For 17 crystals that contain carbon, transverse speed of sound, longitudinal speed of sound and refractive index were calculated with PBEsol using VASP. The results are listed below.

| crystal | structure | transverse speed of sound (km/s) | longitudinal speed of sound (km/s) | long-wavelength refractive index |
|---|---|---|---|---|
| CdCN2 | R-3m | 2.241 | 5.20 | 2.136 |
| ZnCdC2N4 | R-3m | 2.292 | 5.56 | 2.183 |
| ZnCdC2N4 | P-3m1 | 2.308 | 5.56 | 2.182 |
| CaCd2C3N6 | C2/m | 2.357 | 5.47 | 2.045 |
| K2SrC2O6 | R-3m | 2.631 | 5.03 | 1.597 |
| GeCS4 | I-4 | 2.848 | 4.71 | 2.693 |
| CaMg2C3N6 | C2/m | 3.312 | 7.26 | 1.855 |
| CaCO3 | R-3c | 3.458 | 6.76 | 1.671 |
| GeC3O8 | C2 | 4.574 | 7.26 | 1.832 |
| ZrSi4C5 | I-4 | 5.055 | 9.27 | 3.222 |
| LiGaC | half-Heusler | 5.060 | 7.77 | 2.946 |
| GeC | wurtzite | 5.100 | 8.13 | 2.821 |
| Ge3C5 | P-43m | 5.662 | 9.03 | 2.903 |
| Si3SnC4 | P-43m | 5.726 | 9.34 | 2.833 |
| GeSiC2 | P3m1 | 5.998 | 9.58 | 2.754 |
| Si5CN8 | F-43m | 7.353 | 12.24 | 2.369 |
| Be2C | antifluorite | 9.759 | 14.48 | 2.646 |

The highest longitudinal speed of sound in the table belongs to Be2C at 14.48 km/s, the lowest to GeCS4 at 4.71 km/s. Transverse speed of sound generally follows longitudinal speed of sound: crystals whose longitudinal speed of sound is higher mostly have a higher transverse speed of sound. ZnCdC2N4 (R-3m) and GeCS4 do not fit this pattern. Longitudinal speed of sound is higher for ZnCdC2N4 (R-3m) (5.56 km/s against 4.71 km/s), while its transverse speed of sound is lower (2.292 km/s against 2.848 km/s). Of the crystals, 4 contain cadmium. Their longitudinal speed of sound averages 5.45 km/s, against 8.53 km/s for the remainder.